Take 12 crystals of three elements. Their effective electron mass, minimum direct gap and effective hole mass were worked out with LDA in the unnamed code, and that is what the table shows. We didn't calculate the mean atomic mass. You can read it off the chemical formula.

| crystal | electron mass (mₑ) | mean atomic mass (u) | minimum direct gap (eV) | hole mass (mₑ) |
|---|---|---|---|---|
| GaAlSb2 (Cm) | 0.07 | 85 | 0.4 | 0.12 |
| AlIn3P4 (P-43m) | 0.11 | 62 | 1.2 | 0.23 |
| GaInN2 (P-3m1) | 0.10 | 53 | 0.9 | 0.61 |
| ZrPCl (P3m1) | 0.97 | 53 | 1.8 | 1.11 |
| TiSnS4 (I-4) | 0.60 | 49 | 1.1 | 0.71 |
| MgCdO2 (I-42d) | 0.23 | 42 | 1.2 | 0.84 |
| ScInO3 (R-3) | 0.45 | 42 | 3.6 | 1.78 |
| Ga2BP3 (Cc) | 0.29 | 41 | 1.4 | 0.28 |
| Ti3SnC4 (P-43m) | 0.88 | 39 | 1.3 | 1.67 |
| Al3AsP2 (P3m1) | 0.32 | 36 | 2.4 | 0.31 |
| Al2GaP3 (P3m1) | 0.33 | 36 | 2.0 | 0.29 |
| CsCaH3 (cubic perovskite) | 0.42 | 35 | 2.7 | 0.69 |

If you run down the column, ZrPCl has the largest effective electron mass at 0.97 mₑ, and GaAlSb2 has the smallest at 0.07 mₑ. Looking across the table, a larger effective hole mass tends to come with a larger effective electron mass. An exception is GaInN2: its effective hole mass is larger than that of Ga2BP3 (0.61 mₑ against 0.28 mₑ), yet its effective electron mass is smaller (0.10 mₑ against 0.29 mₑ). The 4 crystals that contain gallium have a mean effective electron mass of 0.20 mₑ, while the others average 0.50 mₑ.